All values in the table were calculated with LDA using CP2K 2026.2. They cover the change in volume per atom and distance to the site's neighbours of 11 point defects in crystals that contain carbon.

```
crystal	crystal structure	defect	change in volume (%)	mean distance to neighbours (Å)
C	R-3m	6.25% N	-2.4	1.404
Si3Ge2C	P3m1	8.33% Ga, +2.25% biaxial strain in the (0001) plane	0.8	2.404
Si5C	P-6m2	3.33% B	-3.0	1.665
Zr3CN2	I4/mmm	25% O	-0.2	2.300
Si3Ge2SnC2	Pm	12.5% P	3.4	2.356
Si2GeC	Cm	8.33% Ga	0.5	2.063
V2AlC	P6_3/mmc	25% Zn	-0.1	2.771
SiC	R3m	14.3% N	-1.2	1.865
VSiC2	P3m1	12.5% Bi	3.8	2.299
Si2GeC3	P3m1	P-doped, cell of 24 atoms	-0.7	1.881
Si4GeC3	Pmm2	16.7% N	0.2	1.964
```

The distance to the site's neighbours ranges from 1.404 Å for C with 6.25% N to 2.771 Å for V2AlC with 25% Zn. Crystals with a larger distance to the site's neighbours tend to have a larger change in volume per atom as well. The trend does not hold for V2AlC with 25% Zn compared with VSiC2 with 12.5% Bi. With a distance to the site's neighbours of 2.771 Å against 2.299 Å, V2AlC with 25% Zn still has the smaller change in volume per atom, −0.1 % against 3.8 %. Zr3CN2 with 25% O and VSiC2 with 12.5% Bi are close in distance to the site's neighbours, at 2.300 Å and 2.299 Å, yet their change in volume per atom differs markedly, −0.2 % for Zr3CN2 with 25% O and 3.8 % for VSiC2 with 12.5% Bi.